**Point defects in crystals that contain lithium and their density of states near the Fermi level and defect formation energy**

We report the density of states near the Fermi level and defect formation energy of 10 point defects in crystals that contain lithium. The values were obtained from PBE calculations in VASP 6.6.1.

```
crystal     crystal structure                                                                     defect  DOS within 0.4 eV of the Fermi level (states/eV per atom)  defect formation energy (eV)
Li2LuIn               Heusler                                               In vacancy, cell of 31 atoms                                                       0.39                           3.6
Li2MnNiO4               I-4m2                                        Ni-on-Mn antisite, cell of 32 atoms                                                       0.25                           2.4
Li4Fe3MoP4               Amm2            Li vacancy (next to 3 Fe, 4 Li, 1 Mo and 5 P), cell of 23 atoms                                                       0.54                           1.5
LiBe2             cubic Laves                                               Be vacancy, cell of 47 atoms                                                       0.27                           1.3
LiYGa4                  P-6m2                                               Li vacancy, cell of 35 atoms                                                       0.12                           0.9
LiGa3                    R-3m  H interstitial, −1.6% biaxial strain in the (111) plane, cell of 37 atoms                                                       0.33                           0.8
Li                        hcp                                          Li interstitial, cell of 49 atoms                                                       0.44                           0.7
Li2Zn                     R3m                                 Li vacancy (site 2 of 2), cell of 26 atoms                                                       0.39                           0.6
Li3Al2Pd3                Pmm2                          Li-on-Al antisite (site 2 of 2), cell of 32 atoms                                                       0.39                           0.5
LiIn2Pt               Heusler                                               Li vacancy, cell of 31 atoms                                                       0.27                           0.3
```

The density of states near the Fermi level does not follow the defect formation energy in any clear way here. Of all crystals listed, the Li vacancy in Li4Fe3MoP4 has the highest density of states near the Fermi level (0.54 states/eV per atom), while the Li vacancy in LiYGa4 has the lowest density of states near the Fermi level (0.12 states/eV per atom).

We consider neutral defects only. Their energies are computed for atoms exchanged with the pure elements.